## Crystals of space group R-3c that contain oxygen, calculated band gap, volume per atom, formation energy and lattice parameter c

Set: 8 crystals of space group R-3c that contain oxygen. Quantities: band gap, volume per atom, formation energy and lattice parameter c. Source: LDA calculations in the unnamed plane-wave code.

```
crystal  band gap (eV)  volume per atom (Å³)  formation energy (eV/atom)   c (Å)
YScO3             3.43                  13.4                       -3.62  14.513
LiTaO3            3.29                  10.3                       -3.01  13.570
LiNO3             3.12                   8.7                       -1.35  14.320
LuScO3            2.94                  12.7                       -3.63  14.167
TaAgO3            1.66                  11.6                       -2.24  13.719
SrNbO3            0.00                  12.6                       -3.23  13.694
ScTiO3            0.00                  10.3                       -3.39  12.666
CaNbO3            0.00                  11.9                       -3.18  13.342
```

- Top of the range in formation energy: LiNO3, -1.35 eV/atom. Bottom: LuScO3, -3.63 eV/atom.
- In most cases, where the formation energy is higher, the volume per atom is smaller.
- Compare CaNbO3 and ScTiO3. CaNbO3 has the higher formation energy, -3.18 eV/atom against -3.39 eV/atom. Its volume per atom, 11.9 Å³, is still larger than the 10.3 Å³ of ScTiO3.
- Split the table by whether the crystals contain scandium. The 3 that do have a mean formation energy of -3.55 eV/atom. The others have -2.60 eV/atom.

The band gaps here come from LDA. They are usually smaller than measured values.